For each of 9 films that contain tantalum, the table gives the mean nearest-neighbour distance and surface energy as calculated with PET-OMat-S in UPET.

| crystal | crystal structure | film | mean nearest-neighbour distance (Å) | surface energy (J/m²) |
|---|---|---|---|---|
| Ta2Co(101) | I4/mcm | 5.8 Å | 2.51 | 2.64 |
| Ta2O5(010) | Cmmm | 19.7 Å | 1.95 | 0.63 |
| TaW3(010) | Cmmm | 9.0 Å | 2.72 | 3.02 |
| TaNb2N3(10-10) | P-62m | 13.4 Å | 2.16 | 2.28 |
| Ta2W(100) | Fmmm | 6.4 Å | 2.64 | 3.05 |
| TaAl2Pt(010) | Pmc2_1 | 17.0 Å | 2.69 | 2.11 |
| TaWSi4(100) | Cmmm | 9.2 Å | 2.60 | 1.98 |
| TaSiC2(11-20) | P3m1 | 4.8 Å | 1.90 | 1.84 |
| TaW2(010) | Fmmm | 4.6 Å | 2.62 | 2.80 |

The table shows a broad positive relation between surface energy and mean nearest-neighbour distance: a higher surface energy usually accompanies a larger mean nearest-neighbour distance. The trend does not hold for Ta2Co(101) relative to TaAl2Pt(010): surface energy 2.64 J/m² against 2.11 J/m², mean nearest-neighbour distance 2.51 Å against 2.69 Å. The crystal with the higher surface energy thus has the smaller mean nearest-neighbour distance. Of the crystals listed, TaW3(010) has the largest mean nearest-neighbour distance (2.72 Å) and TaSiC2(11-20) the smallest (1.90 Å).